**Nitrogen-doped crystals: gap between filled and empty levels and maximum atomic spin moment**

This entry collects the gap between filled and empty levels and maximum atomic spin moment of 6 nitrogen-doped crystals. All values come from PBE0 calculations run in VASP. Before these calculations, each structure was relaxed with PBE.

```
crystal,crystal structure,defect,gap between filled and empty levels (eV),max. spin moment of an atom (μB)
MgSn2PbO6,R3,"N-doped, cell of 30 atoms",1.900,0.337
La2O3,P6/mmm,"N-doped, cell of 30 atoms",3.138,0.545
MgZnO2,P3m1,"N-doped, cell of 32 atoms",0.000,0.565
MgZn2O3,P6_3mc,"N-doped, cell of 36 atoms",0.000,0.567
Na2CuAgO4,P-1,"N-doped, cell of 24 atoms",2.960,0.729
ZnCr2O4,I4_1/amd,"N-doped, cell of 28 atoms",2.584,2.922
```

Separating out the 3 crystals that contain magnesium gives a mean gap between filled and empty levels of 0.633 eV for that group and 2.894 eV for the remainder. The gap between filled and empty levels and the maximum atomic spin moment show no clear relation in this table.